Worked example: density of states near the Fermi level and lattice parameter a of crystals of space group R-3m that contain tellurium

Below are 11 crystals of space group R-3m that contain tellurium. For each one the density of states near the Fermi level and lattice parameter a were calculated with r2SCAN, using GPAW.

```
crystal,DOS within 0.2 eV of the Fermi level (states/eV per atom),a (Å)
Ag4TeS,0.08,4.503
ZnPbTe2,0.12,4.289
MgTe2,0.13,4.534
Cd2TeS,0.20,4.067
Zn2TeSe,0.27,3.878
HgPbTe2,0.30,4.476
ZnCdTe2,0.39,4.156
Ga2TeS,0.42,3.922
Rh3Pb2Te2,0.42,5.853
In2TeS,0.49,4.194
HgZnTe2,0.54,4.166
```

- The lattice parameter a ranges from 3.878 Å for Zn2TeSe to 5.853 Å for Rh3Pb2Te2.
- There is no clear connection between the lattice parameter a and the density of states near the Fermi level in these data.
- 3 crystals in the table contain lead. Their mean lattice parameter a is 4.873 Å. The other crystals have a mean lattice parameter a of 4.178 Å.